**Calculated Debye temperature and elastic constant C12 for crystals that contain lead**

We use the unnamed code with r2SCAN+rVV10 to calculate the Debye temperature and elastic constant C12 of 13 crystals that contain lead. The table shows the results.

\begin{tabular}{lrrr}
\hline
crystal & structure & elastic Debye temperature (K) & C12 (GPa) \\
\hline
HfAl2PbO6 & P4/mmm & 604 & 167.88 \\
Ba2TiPbO6 & P4mm & 456 & 87.98 \\
WPbO4 & I4\_1/a & 246 & 78.35 \\
TiSnPb2O6 & P4mm & 387 & 87.86 \\
Ba2TiPbO6 & Fm-3m & 484 & 93.57 \\
MgPbO3 & R3c & 448 & 108.47 \\
HfTiPb2O6 & P4mm & 351 & 89.75 \\
BaPbO2 & R-3m & 176 & 23.90 \\
WPbSe4 & I4\_1/a & 118 & 35.97 \\
ZrTiSnPbO6 & R3m & 369 & 120.15 \\
ZrTiPb2O6 & P4mm & 359 & 82.89 \\
Pb3BPO3 & P6\_3/mmc & 227 & 66.64 \\
RbPb2AsBr2 & P-6m2 & 155 & 25.38 \\
\hline
\end{tabular}

The Debye temperature ranges from 118 K for WPbSe4 up to 604 K for HfAl2PbO6. As a rule, the table shows a higher Debye temperature for crystals whose elastic constant C12 is higher. ZrTiSnPbO6 does not follow this trend. Its elastic constant C12 is higher than that of Ba2TiPbO6 (P4mm) (120.15 GPa against 87.98 GPa), but its Debye temperature is lower (369 K against 456 K).